Computed band gap and ionisation energy for films that contain titanium

With HSE06 in VASP 6.6.1, the band gap and ionisation energy were calculated for 6 films that contain titanium. The table collects the results. All structures were first relaxed with PBEsol, and these relaxed structures were used here.

```
crystal          crystal structure    film  band gap (eV)  ionisation energy (eV)
KLaTiO4(100)                P4/nmm   7.6 Å           4.38                     5.5
ZrTiS4(010)                 P2_1/m   7.3 Å           1.81                     6.5
TiSiO4(110)                   Imm2   9.7 Å           1.98                     7.1
ZrTiO4(100)                  I-4m2   5.8 Å           4.23                     7.7
HfTiO4(010)               P2_12_12  10.1 Å           4.41                     7.8
CsRbTiF6(11-20)               P3m1   9.1 Å           6.53                     9.5
```

Sorting by ionisation energy brings out a trend: the band gap is mostly larger where the ionisation energy is higher, even if not in every case. One exception is TiSiO4(110): its ionisation energy is higher than that of KLaTiO4(100) (7.1 eV against 5.5 eV), yet its band gap is smaller, at 1.98 eV against 4.38 eV.